This memo covers 6 point defects in crystals that contain mercury. Their distance to the site's neighbours and change in volume per atom come from rev-vdW-DF2 calculations run in VASP and are given in the table that follows.

```
crystal   crystal structure                      defect  mean distance to neighbours (Å)  change in volume (%)
CdHgPCl                Pmm2                    12.5% Te                            2.827                   2.6
HgPbS2                  R3m  Au-doped, cell of 28 atoms                            2.509                  −1.2
HgSe                 P3_221  Cl-doped, cell of 24 atoms                            2.709                  −0.1
HgS                  P3_221  Te-doped, cell of 24 atoms                            2.676                   3.0
ZnCdHgS3                 C2  Ga-doped, cell of 24 atoms                            2.341                  −0.4
Tl2HgC2               P-3m1                      25% Au                            2.192                  −0.8
```

Sorting by change in volume per atom and by distance to the site's neighbours gives broadly similar orders, since crystals with a larger change in volume per atom tend to have a larger distance to the site's neighbours. When Te-doped HgS and CdHgPCl with 12.5% Te are compared, the tendency is reversed: Te-doped HgS has the larger change in volume per atom, 3.0 % against 2.6 %, yet its distance to the site's neighbours is smaller, 2.676 Å against 2.827 Å. Of the crystals listed, Te-doped HgS has the largest change in volume per atom (3.0 %) and Au-doped HgPbS2 has the smallest change in volume per atom (−1.2 %).